The table lists the volume per atom and density of 10 crystals of the ReO3 type, calculated with PBE in VASP. We obtain the mean atomic mass from the formula, not from the calculations.

```
crystal	volume per atom (Å³)	mean atomic mass (u)	density (g/cm³)
Sm3Ta	45.5	158.0	5.8
Zn3Se	39.9	68.8	2.9
HfSi3	33.3	65.7	3.3
AsSe3	33.1	78.0	3.9
LiSb3	31.4	93.1	4.9
Al3W	30.5	66.2	3.6
TaSi3	29.5	66.3	3.7
RuAs3	28.1	81.5	4.8
W3Ge	25.1	156.0	10.3
FeSi3	20.0	35.0	2.9
```

The volume per atom ranges from 20.0 Å³ for FeSi3 to 45.5 Å³ for Sm3Ta. Knowing the volume per atom tells us little about the mean atomic mass here.